Values of effective electron mass and Young's modulus for crystals of space group P-43m that contain germanium

The 12 crystals of space group P-43m that contain germanium below are listed with their effective electron mass and Young's modulus, computed by PBEsol in VASP 6.6.1.

| crystal | electron mass (mₑ) | Young's modulus (GPa) |
|---|---|---|
| Zr3GeO8 | 2.1 | 256 |
| Ti4NiPt3Ge4 | 1.2 | 184 |
| Ti4Ni4SiGe3 | 0.9 | 235 |
| Ti4Ni4Si3Ge | 0.8 | 246 |
| Ti4Ni3PtGe4 | 0.8 | 208 |
| Ti4Pt4SiGe3 | 0.6 | 178 |
| Ti4PdPt3Ge4 | 0.5 | 165 |
| Ti4Pt4Si3Ge | 0.5 | 190 |
| Ge3C5 | 0.4 | 431 |
| CaMg7Ge4 | 0.2 | 90 |
| Nb4Co4SiGe3 | 0.2 | 275 |
| Nb4Co4Si3Ge | 0.2 | 286 |

The Young's modulus ranges from 90 GPa for CaMg7Ge4 to 431 GPa for Ge3C5. No trend linking effective electron mass to Young's modulus is evident in the data. For the 5 members that contain platinum, the mean Young's modulus is 185 GPa. For all other members it is 260 GPa.